Volume per atom, lattice parameter c and band gap of crystals with the rutile structure

We report the volume per atom, lattice parameter c and band gap of 7 crystals with the rutile structure. The values were obtained from PBEsol+U calculations in SIESTA 5.4.2.

| crystal | volume per atom (Å³) | c (Å) | band gap (eV) |
|---|---|---|---|
| MnF2 | 13.3 | 3.33 | 2.592 |
| ZrO2 | 12.7 | 3.25 | 3.451 |
| SnO2 | 12.6 | 3.27 | 0.323 |
| HfO2 | 12.4 | 3.21 | 3.811 |
| NiF2 | 11.1 | 3.08 | 4.676 |
| GeO2 | 9.7 | 2.92 | 0.931 |
| SiO2 | 7.9 | 2.70 | 5.141 |

On the whole, the lattice parameter c and the volume per atom rise together, with a larger lattice parameter c mostly matching a larger volume per atom. A departure from this pattern appears for SnO2 and ZrO2. The lattice parameter c is larger for SnO2 (3.27 Å) than for ZrO2 (3.25 Å), yet the volume per atom is smaller for SnO2 (12.6 Å³) than for ZrO2 (12.7 Å³). Of all crystals listed, MnF2 has the largest lattice parameter c (3.33 Å), while SiO2 has the smallest lattice parameter c (2.70 Å). In the series SiO2 2.70 Å, GeO2 2.92 Å, SnO2 3.27 Å, one element moves down a group of the periodic table, and the lattice parameter c rises at each step.